The Young's modulus and elastic constant C12 of crystals that contain chromium from calculation

I ran PET-OMat-S calculations in UPET for 8 crystals that contain chromium, and the table gives their Young's modulus and elastic constant C12. Unlike the other columns, the mean atomic mass follows from the formula alone and needs no calculation.

```
crystal,mean atomic mass (u),Young's modulus (GPa),C12 (GPa)
TaNbCrN3 (P3m1),61.3,276.69,183
NbCrWSi6 (I4mm),55.3,340.07,134
Zr2Ta3CrN6 (P3m1),71.8,352.39,130
LaCrFeO4 (R3m),44.4,103.30,115
ZrCr2N3 (I4/mmm),39.5,241.30,103
CrNiSb (P-62m),77.5,78.93,62
Mn3CrGe4 (R3),63.4,205.53,61
Cs2CrAgCl6 (P-3m1),63.8,10.21,7
```

At the top of the Young's modulus range is Zr2Ta3CrN6 with 352.39 GPa, and at the bottom is Cs2CrAgCl6 with 10.21 GPa. Where the Young's modulus is higher, the elastic constant C12 is mostly higher too.

An exception to this is Zr2Ta3CrN6. Its Young's modulus (352.39 GPa) is higher than that of TaNbCrN3 (276.69 GPa), yet its elastic constant C12 (130 GPa) is lower than the 183 GPa of TaNbCrN3. Averaged over the 3 crystals that contain nitrogen, the Young's modulus is 290.13 GPa. For the rest it is 147.61 GPa.